Crystals of space group Cmcm that contain oxygen, with computed volume per atom and band gap

The table below lists the volume per atom and band gap of 17 crystals of space group Cmcm that contain oxygen, as calculated with PBE in VASP.

| crystal | volume per atom (Å³) | band gap (eV) |
|---|---|---|
| CuO2 | 9.658 | 0.00 |
| BaCuO2 | 17.196 | 0.00 |
| Ni2CuO3 | 9.538 | 0.00 |
| MgV2O4 | 9.625 | 0.00 |
| CaCuTeO | 18.675 | 0.00 |
| CeNO4 | 17.019 | 0.00 |
| FePO4 | 11.300 | 0.00 |
| CoPbSO | 17.890 | 0.00 |
| BaAgO2 | 18.636 | 0.00 |
| CaCuSO | 15.606 | 0.00 |
| CaCuSeO | 16.734 | 0.00 |
| Ca4BiSbO | 26.483 | 0.86 |
| MnSO4 | 12.562 | 1.52 |
| Lu3NbO7 | 12.544 | 2.83 |
| BaSrZr2O6 | 14.657 | 3.40 |
| Lu3TaO7 | 12.619 | 3.43 |
| BaCaZr2O6 | 14.238 | 3.46 |

When the volume per atom is compared with the band gap, no consistent pattern is found for these crystals. If one element is taken down its group as in CaCuSO 15.606 Å³, CaCuSeO 16.734 Å³, CaCuTeO 18.675 Å³, each step is accompanied by a rise in volume per atom. The crystals MnSO4 and Lu3TaO7 have nearly the same volume per atom (12.562 Å³ and 12.619 Å³), yet their values of band gap differ clearly: 1.52 eV against 3.43 eV. Of the crystals listed, Ca4BiSbO has the largest volume per atom (26.483 Å³), while Ni2CuO3 has the smallest volume per atom (9.538 Å³).